**Calculated band gap and formation energy of crystals of space group P31m**

The following table holds the band gap and formation energy of 9 crystals of space group P31m. The values come from calculations in GPAW with PBE.

\begin{tabular}{lrr}
\hline
crystal & band gap (eV) & formation energy (eV/atom) \\
\hline
Ca2Mg2CdCuS6 & 0.000 & -1.1419 \\
PtBi2 & 0.000 & -0.2237 \\
Si2GePb3C6 & 0.559 & 0.8886 \\
Na2SO & 1.063 & -1.0050 \\
Si3GePb2C6 & 1.232 & 0.5779 \\
Mg6Te2SeS3 & 1.964 & -1.1813 \\
K3As5O9 & 3.014 & -1.3989 \\
Rb3As5O9 & 3.046 & -1.4007 \\
Cs3As5O9 & 3.130 & -1.4147 \\
\hline
\end{tabular}

Of all entries, Si2GePb3C6 has the highest formation energy (0.8886 eV/atom) and Cs3As5O9 the lowest formation energy (−1.4147 eV/atom). Ordering the crystals by band gap shows that the formation energy is generally lower where the band gap is larger. The tendency does not hold for Si3GePb2C6 compared with Ca2Mg2CdCuS6. Although the band gap of Si3GePb2C6 is larger, at 1.232 eV against 0.000 eV, its formation energy of 0.5779 eV/atom is higher than the −1.1419 eV/atom of Ca2Mg2CdCuS6. PBE usually gives band gaps below the measured values. These results do not establish that all listed crystals can be made, and some of them are known only on paper.